This table holds mean nearest-neighbour distance and density of states near the Fermi level for 9 films that contain tungsten. The values come from PBE calculations in Quantum ESPRESSO.

| crystal | crystal structure | film | mean nearest-neighbour distance (Å) | DOS within 0.2 eV of the Fermi level (states/eV per atom) |
|---|---|---|---|---|
| TaWMo(010) | Fmm2 | 6.9 Å | 2.735 | 0.983 |
| NbW(110) | – | 9 Å, W at the surface | 2.673 | 0.869 |
| TaW(010) | Cmmm | 9.3 Å | 2.747 | 0.810 |
| Ta2W2Mo(110) | I4mm | 9.1 Å | 2.705 | 0.750 |
| W2Mo(100) | C2/m | 19.1 Å | 2.709 | 0.748 |
| W3Mo2(100) | C2/m | 19.5 Å | 2.676 | 0.687 |
| Zr2WN3(10-10) | – | 8 Å, W at the surface | 2.186 | 0.636 |
| HfWN2(11-20) | P-6m2 | 3.7 Å | 2.041 | 0.558 |
| WP2(100) | C2/m | 7.4 Å | 2.435 | 0.538 |

As a rule, a larger mean nearest-neighbour distance goes with a higher density of states near the Fermi level in this table. One exception: W2Mo(100) has a larger mean nearest-neighbour distance than NbW(110) (2.709 Å against 2.673 Å), while its density of states near the Fermi level is lower (0.748 states/eV per atom against 0.869 states/eV per atom). The largest mean nearest-neighbour distance belongs to TaW(010), the smallest to HfWN2(11-20). TaWMo(010) (2.735 Å) and W2Mo(100) (2.709 Å) nearly match in mean nearest-neighbour distance. In density of states near the Fermi level they differ clearly, 0.983 states/eV per atom against 0.748 states/eV per atom.